**Volume per atom, elastic constant C44 and elastic constant C12 of crystals that contain tin**

In this exercise we look at 11 crystals that contain tin. Their volume per atom, elastic constant C44 and elastic constant C12 were calculated with SevenNet-l3i5, using SevenNet, and are listed in the table.

| crystal | structure | volume per atom (Å³) | C44 (GPa) | C12 (GPa) |
|---|---|---|---|---|
| Mg2GeSnSe6 | R3 | 24.363 | 11.06 | 50.09 |
| SiGe4Sn5 | R3m | 29.241 | 15.05 | 36.88 |
| Mg2GeSnS6 | R3 | 20.455 | 19.82 | 59.64 |
| Sn5Te2S3 | R-3m | 27.721 | 25.52 | 40.38 |
| Ca2ZrSnO6 | P4/mmm | 13.919 | 64.13 | 132.82 |
| Mn3GaCo3Sn | P4mm | 12.490 | 124.93 | 111.14 |
| Ni4GeSn | P-6m2 | 12.888 | 8.96 | 190.97 |
| Ba2TiSnO6 | Fm-3m | 13.891 | 101.07 | 95.79 |
| SiGeSn2 | P3m1 | 28.286 | 18.59 | 38.27 |
| ZrGe3Sn4 | P3m1 | 29.996 | 5.97 | 40.88 |
| Si6SnC | P-42m | 19.037 | 47.54 | 74.78 |

At the top of the range of volume per atom is ZrGe3Sn4 with 29.996 Å³. At the bottom is Mn3GaCo3Sn with 12.490 Å³. A larger volume per atom mostly goes with a lower elastic constant C12 in this table.

Compare ZrGe3Sn4 with SiGeSn2. The volume per atom of ZrGe3Sn4 is larger (29.996 Å³ against 28.286 Å³), while its elastic constant C12 is higher (40.88 GPa against 38.27 GPa). For the 6 crystals that contain germanium, the volume per atom averages 24.205 Å³. The other crystals average 17.412 Å³.